## Calculated minimum optical phonon frequency and band gap of crystals of two elements

We consider 9 crystals of two elements. Their minimum optical phonon frequency and band gap were calculated at the rVV10 level with Quantum ESPRESSO and are listed in the table.

| crystal | structure | min. optical phonon at Γ (cm⁻¹) | band gap (eV) |
|---|---|---|---|
| NiSi2 | fluorite | 292 | 0.00 |
| WS2 | R3m | 281 | 0.96 |
| WTe2 | R3m | 117 | 0.82 |
| ZrS3 | P2_1/m | 79 | 1.15 |
| CrSe2 | P6_3/mmc | 33 | 0.46 |
| AlS | P6_3/mmc | 29 | 1.52 |
| TiS2 | P6_3/mmc | 26 | 0.00 |
| TeC | P2_13 | -187 | 0.00 |
| WO3 | ReO3 type | -255 | 0.63 |

For these crystals, knowing the minimum optical phonon frequency says little about the band gap. Taking only the 4 crystals that contain sulfur, the mean band gap comes to 0.91 eV. Over all other entries it is 0.38 eV. Negative entries in the table of phonon frequencies correspond to imaginary frequencies. Their presence shows that the structure, as given, is not stable.